Computed change in volume per atom and distance to the site's neighbours of selected point defects in crystals that contain nickel

For 15 point defects in crystals that contain nickel, the change in volume per atom and distance to the site's neighbours given here were calculated with PET-OMat-S, using UPET 0.3.1.

```
crystal     crystal structure                      defect  change in volume (%)  mean distance to neighbours (Å)
Co2NiS4                spinel  Sb-doped, cell of 28 atoms                   5.9                           2.4886
Eu3In4Ni4               I-43m                      25% Zn                   3.2                           2.6958
Co3Ni2Si10               C2/m  Bi-doped, cell of 45 atoms                   3.1                           2.5107
ZrNi5                   F-43m  Au-doped, cell of 24 atoms                   1.6                           2.8482
FeCoNiPt                 Pmmm                      25% Zn                   1.6                           2.6447
Co3Ni2Pt2              I4/mmm                      25% Ag                   0.8                           2.6804
NiSi                     Pnma  Ga-doped, cell of 32 atoms                   0.6                           2.4968
VNiPt                    Imm2                      20% Li                   0.6                           2.6778
LaFeNi4                 P-6m2                    4.17% Co                   0.0                           2.4508
Fe2Ni3Pt3                Pmm2                    8.33% Pd                  -0.1                           2.6713
NiMoO4                   P2/c  Cr-doped, cell of 24 atoms                  -0.2                           2.0306
Fe2Ni                  I4/mmm                      10% Co                  -0.4                           2.5228
ScNiSi                   Pnma                      25% Hf                  -0.5                           2.9781
NiPtSi2                Pmn2_1                      25% Fe                  -0.5                           2.5668
Ni                        fcc  Be-doped, cell of 27 atoms                  -1.0                           2.4405
```

The distance to the site's neighbours ranges from 2.0306 Å for Cr-doped NiMoO4 to 2.9781 Å for ScNiSi with 25% Hf. The distance to the site's neighbours does not follow the change in volume per atom in any clear way here.